This table gives calculated values of density, effective electron mass, mean nearest-neighbour distance and formation energy for 8 crystals of three elements. The calculations were done with revPBE+D3(BJ) in GPAW 26.7.0.

```
crystal         density (g/cm³)  electron mass (mₑ)  mean nearest-neighbour distance (Å)  formation energy (eV/atom)
Al3InN4 (P3m1)            4.502                 0.3                                 1.91                     -0.9316
Al4SeS3 (P3m1)            2.728                 0.5                                 2.34                     -0.8374
Al2SeS (P-6m2)            3.081                 0.8                                 2.38                     -0.7550
In4SeS3 (P3m1)            4.990                 0.1                                 2.56                     -0.5893
GaInSe2 (R3m)             5.466                 0.1                                 2.56                     -0.4932
In2SeS (P-6m2)            5.247                 0.1                                 2.59                     -0.5489
Cs2ClF (R-3m)             3.709                 0.4                                 3.23                     -2.3891
Cs2IF (R-3m)              4.133                 0.4                                 3.34                     -2.2019
```

In most cases, a crystal whose effective electron mass is larger has a lower density. Compared with Al4SeS3, Al2SeS has the larger effective electron mass (0.8 mₑ against 0.5 mₑ), yet its density of 3.081 g/cm³ is higher than the 2.728 g/cm³ of Al4SeS3. Averaged over the 4 crystals that contain indium, the effective electron mass is 0.1 mₑ, compared with 0.5 mₑ for the remaining crystals.